Elastic constant C12 and elastic constant C13 of crystals that contain cadmium

I calculated the elastic constant C12 and elastic constant C13 of 14 crystals that contain cadmium with MACE-MPA-0 in MACE, and the table below lists the results.

| crystal | C12 (GPa) | C13 (GPa) |
|---|---|---|
| ScIn3Cd2O8 (R-3m) | 100 | 87 |
| Zn4CdCoAu2 (R-3m) | 95 | 69 |
| Mg5Cd2O7 (R-3m) | 86 | 80 |
| Mg4CdO5 (I4/m) | 84 | 97 |
| SrCdO2 (P4/mmm) | 66 | 57 |
| Cd2AgCCl (P4/mmm) | 46 | 47 |
| CaCdAsI (P-6m2) | 39 | 12 |
| YCd4SbS4 (P4/mmm) | 39 | 20 |
| In2CdGeSb4 (I-42m) | 37 | 35 |
| Cd6TeSe4S (P3m1) | 33 | 26 |
| Mg2CdAs2 (P-4m2) | 33 | 36 |
| Cd2SbI (R-3m) | 30 | 20 |
| Cd3Te2S (I-4m2) | 20 | 34 |
| CdHgTeS (P-4m2) | 20 | 33 |

The highest elastic constant C13 here belongs to Mg4CdO5, at 97 GPa. At the other end is CaCdAsI, with 12 GPa. Crystals with a higher elastic constant C13 mostly have a higher elastic constant C12 as well, though not without exceptions. Compare Cd3Te2S with CaCdAsI: the first has the higher elastic constant C13 (34 GPa against 12 GPa) and still the lower elastic constant C12 (20 GPa against 39 GPa). Averaged over the 4 crystals that contain oxygen, the elastic constant C13 is 80 GPa. For the rest it is 33 GPa.